Quantum ESPRESSO was used to calculate the minimum direct gaps of 14 crystals that contain nitrogen with PW91, and the results were entered in the table. Before these calculations, all structures had been relaxed using PBE. The mean atomic mass was not a calculated result. It followed directly from the chemical formula.

| crystal | structure | minimum direct gap (eV) | mean atomic mass (u) |
|---|---|---|---|
| La4Te3N2 | Pnnm | 0.69 | 107 |
| La4S3N2 | Pnnm | 1.72 | 76 |
| ScInN2 | P4/mmm | 0.63 | 47 |
| Y3Sc2InN6 | P3m1 | 1.06 | 46 |
| YAlInN3 | I4mm | 0.87 | 45 |
| V3In3N8 | P-6 | 0.81 | 44 |
| Y3Sc2GaN6 | P3m1 | 1.04 | 43 |
| Sc2AlGaIn2N6 | Pm | 1.72 | 42 |
| Sc2AlN3 | P-3m1 | 1.88 | 26 |
| Sc3Al2N5 | R-3m | 1.33 | 26 |
| MgZnSi2N4 | Pc | 3.89 | 25 |
| AlGaBN3 | P3m1 | 3.21 | 25 |
| MgSiN2 | I-42d | 3.74 | 20 |
| Al2B3PN4 | Imm2 | 1.11 | 17 |

The minimum direct gap ranged from 0.63 eV for ScInN2 to 3.89 eV for MgZnSi2N4. Crystals with a larger minimum direct gap tended to have a lower mean atomic mass. An exception was La4S3N2: its minimum direct gap of 1.72 eV was larger than the 1.04 eV of Y3Sc2GaN6, yet its mean atomic mass, 76 u, was higher than that of Y3Sc2GaN6, 43 u. Taken separately, the 5 crystals that contain indium averaged 1.02 eV in minimum direct gap, while the others averaged 2.07 eV.